Using PBE+D3(BJ) in VASP, I worked out the density and volume per atom for 14 crystals of three elements, and these calculated values make up the table below. The mean atomic mass is fixed by the formula, so it is not one of the calculated results.

| crystal | density (g/cm³) | volume per atom (Å³) | mean atomic mass (u) |
|---|---|---|---|
| In2AuBi2 (I4mm) | 10.8 | 25.861 | 168.91 |
| TaWS4 (P2/m) | 7.7 | 17.762 | 82.17 |
| AlCuS2 (I-42d) | 3.5 | 18.099 | 38.66 |
| HfTeS (R3m) | 7.3 | 25.655 | 112.72 |
| ReWS4 (R3m) | 8.0 | 17.269 | 83.05 |
| ZrHfO4 (C2/m) | 6.6 | 14.013 | 55.62 |
| V3WS8 (Imm2) | 4.9 | 16.678 | 49.43 |
| ZrSeS (P2_1/m) | 4.8 | 23.156 | 67.42 |
| As2Te2O (P4/nmm) | 6.4 | 21.892 | 84.21 |
| GaIn3P4 (Amm2) | 4.6 | 24.177 | 67.26 |
| SbSeBr (Pnma) | 5.5 | 28.170 | 93.55 |
| ZnSCl (P2_1/m) | 3.9 | 18.817 | 44.30 |
| AlSbTe3 (R3m) | 6.2 | 28.683 | 106.31 |
| ZrHfSe4 (C2/m) | 6.7 | 24.282 | 97.60 |

The volume per atom is largest for AlSbTe3, at 28.683 Å³, and smallest for ZrHfO4, at 14.013 Å³. In most cases a higher mean atomic mass goes with a larger volume per atom. ReWS4 goes against this. Its mean atomic mass is higher than that of GaIn3P4 (83.05 u against 67.26 u), yet its volume per atom is smaller (17.269 Å³ against 24.177 Å³). A further exception is found with ZrHfO4 and AlCuS2. Here ZrHfO4 has the higher mean atomic mass (55.62 u against 38.66 u), yet its volume per atom is smaller than that of AlCuS2 (14.013 Å³ against 18.099 Å³). Taking the 3 crystals that contain tungsten on their own gives a mean volume per atom of 17.236 Å³, while the rest of the table averages 22.982 Å³.